**Fermi velocity and density for a set of crystals of three elements**

The Fermi velocity and density given below were computed for 6 crystals of three elements at the r2SCAN+D3(BJ) level, with VASP 6.6.1 used for all runs.

```
crystal     structure  mean Fermi velocity (×10⁵ m/s)  density (g/cm³)
ErAuSn   half-Heusler                            0.39            10.95
Cu2AsCl          P3m1                            4.82             5.90
ScAuO2         P4/mmm                            2.59             8.06
BSbP2            P3m1                            7.25             4.59
Al2SbP         P4/mmm                            5.68             4.37
InAuO2         P4/mmm                            2.65             9.72
```

The lowest density is obtained for Al2SbP (4.37 g/cm³) and the highest density for ErAuSn (10.95 g/cm³). A higher Fermi velocity mostly goes together with a lower density in this table. Exceptions exist, such as BSbP2 compared with Al2SbP. The Fermi velocity of BSbP2 (7.25 ×10⁵ m/s) is higher than that of Al2SbP (5.68 ×10⁵ m/s), but its density (4.59 g/cm³) is higher than 4.37 g/cm³. Of the crystals listed, 3 contain gold. Their mean density is 9.58 g/cm³, against 4.95 g/cm³ for the remainder.